The table lists elastic constant C44 and Poisson's ratio for 16 crystals that contain selenium. All values were calculated with PW91 in SIESTA 5.4.2.

```
crystal             C44 (GPa)  Poisson's ratio
CdSe (rock salt)           24           0.2946
Cd2SeS (R3m)               13           0.3614
Mg3TeSeS (P3m1)            13           0.3353
ZnCd2Se3 (I-4m2)           23           0.3491
SnSe (rock salt)           18           0.2549
ZnSe (wurtzite)            24           0.3237
CdSe (wurtzite)            13           0.3695
Hg2SeS (R3m)               12           0.3855
Cd2SeS (P3m1)              12           0.3829
HgCdSe2 (P3m1)             11           0.3806
PbSe (rock salt)           16           0.2590
CaGa2Se4 (I-4)             16           0.2908
Cd3TeSeS (P3m1)            13           0.3707
MgSe (rock salt)           43           0.2150
Mg2SeS (R3m)               15           0.3427
CdSe (zinc blende)         21           0.3614
```

The highest elastic constant C44 is that of MgSe, at 43 GPa. The lowest elastic constant C44 is that of HgCdSe2, at 11 GPa. There is a tendency here. Crystals with a higher Poisson's ratio usually have a lower elastic constant C44.

ZnCd2Se3 goes against this: its Poisson's ratio is higher than that of PbSe (0.3491 against 0.2590), yet its elastic constant C44 is higher (23 GPa against 16 GPa). Crystals that contain sulfur number 6. On average their elastic constant C44 is 13 GPa. For the remaining crystals it is 21 GPa.